For 9 crystals of space group I4mm, the effective electron mass and band gap were calculated with PBE using VASP, and the results are collected in the table. The calculations started from crystal structures that had been relaxed with PBEsol.

```
crystal         electron mass (mₑ)  band gap (eV)
YScAlN3                        0.2            0.4
Ba3SrZr2Pb2O12                 0.2            0.7
Ca4BiSbO                       0.2            0.8
Ca4SbAsO                       0.2            1.1
Ca4SbPO                        0.2            1.1
ZrWO5                          0.4            1.4
ZrSnPb2O6                      0.3            2.4
HfSnPb2O6                      0.3            2.4
TiSnPb2O6                      0.3            2.5
```

The band gap ranged from 0.4 eV for YScAlN3 to 2.5 eV for TiSnPb2O6, so these two crystals had the smallest and the largest band gap in the set. Crystals with a larger band gap mostly had a larger effective electron mass as well.

The tendency did not hold for TiSnPb2O6 and ZrWO5. Although the band gap of TiSnPb2O6 was larger (2.5 eV, compared with 1.4 eV), its effective electron mass came out smaller (0.3 mₑ, compared with 0.4 mₑ). We compared the 3 crystals that contain tin with the rest: their mean band gap was 2.4 eV, compared with 0.9 eV for the others. The band gaps came from PBE, which usually gives values below those measured. These calculations did not show whether all of these crystals can be made, and some of them exist only on paper.